## Overview of the calculated minimum direct gaps of crystals of two elements

The table reports minimum direct gaps for 9 crystals of two elements. These values were not measured but calculated, with r2SCAN in GPAW. The crystal structures had previously been relaxed with r2SCAN+D3(BJ). Unlike the other quantities, the mean atomic mass was not calculated but derived from the formula.

```
crystal  structure  minimum direct gap (eV)  mean atomic mass (u)
AlSe        P6_3mc                     2.72                    53
SiBr3         C2/m                     4.58                    67
BaS2          Cmce                     2.33                    67
AlTe          C2/m                     1.98                    77
MoSe2     P6_3/mmc                     1.49                    85
GaTe          C2/m                     1.34                    99
AsI3           R-3                     2.44                   114
InTe          C2/m                     1.08                   121
BiI           C2/m                     0.98                   168
```

In most cases, the mean atomic mass is lower where the minimum direct gap is larger. The tendency does not hold for AsI3 and AlTe. With a minimum direct gap of 2.44 eV, AsI3 exceeds AlTe (1.98 eV), but its mean atomic mass, 114 u, is higher than that of AlTe, 77 u.